### Computed formation energies for a set of crystals that contain indium

For 6 crystals that contain indium, the formation energies were calculated with PBE using GPAW, and the results are collected in the table below. The mean atomic mass in the table is not a calculated result but follows directly from the chemical formula.

```
crystal           mean atomic mass (u)  formation energy (eV/atom)
InSbS2O2 (Cmmm)                     55                       -0.70
AlGa2In2Sb5 (Cm)                   100                       -0.15
InCu2 (P6_3/mmc)                    81                        0.07
In8As7P (R3)                        92                       -0.14
Sc2InN3 (Immm)                      41                       -1.12
Al2In3P5 (Imm2)                     55                       -0.40
```

In terms of formation energy, the extremes are InCu2 (0.07 eV/atom) and Sc2InN3 (-1.12 eV/atom). There is a broad tendency for a higher formation energy to go with a higher mean atomic mass. The tendency does not hold for InCu2 and AlGa2In2Sb5. The formation energy is 0.07 eV/atom for InCu2 and -0.15 eV/atom for AlGa2In2Sb5, while the mean atomic mass is 81 u and 100 u respectively, so the mean atomic mass of InCu2 is lower.